Screening results: mean nearest-neighbour distance and density of states near the Fermi level for crystals of two elements

Here are 12 crystals of two elements with their mean nearest-neighbour distance and density of states near the Fermi level. Every value was computed with optB86b-vdW, and the runs were done in VASP.

```
crystal,structure,mean nearest-neighbour distance (Å),DOS within 0.2 eV of the Fermi level (states/eV per atom)
MnZn,CsCl type,2.564,0.583
NbRu,CsCl type,2.739,1.612
HfN,rock salt,2.258,0.306
RhGe,Pnma,2.485,0.485
Mn2Co,Fmmm,2.382,1.946
RhRu,R-3m,2.676,1.033
Mn2P,I4/mcm,2.279,1.204
TaW3,Cu3Au type,2.873,1.396
AlAg,P2_13,2.667,0.245
PdSi,NiAs type,2.510,0.508
InAu2,P6_3/mmc,2.805,0.276
TaSi,NiAs type,2.657,0.480
```

The mean nearest-neighbour distance spans from 2.258 Å for HfN up to 2.873 Å for TaW3. Across this set, knowing the density of states near the Fermi level of a crystal says little about its mean nearest-neighbour distance.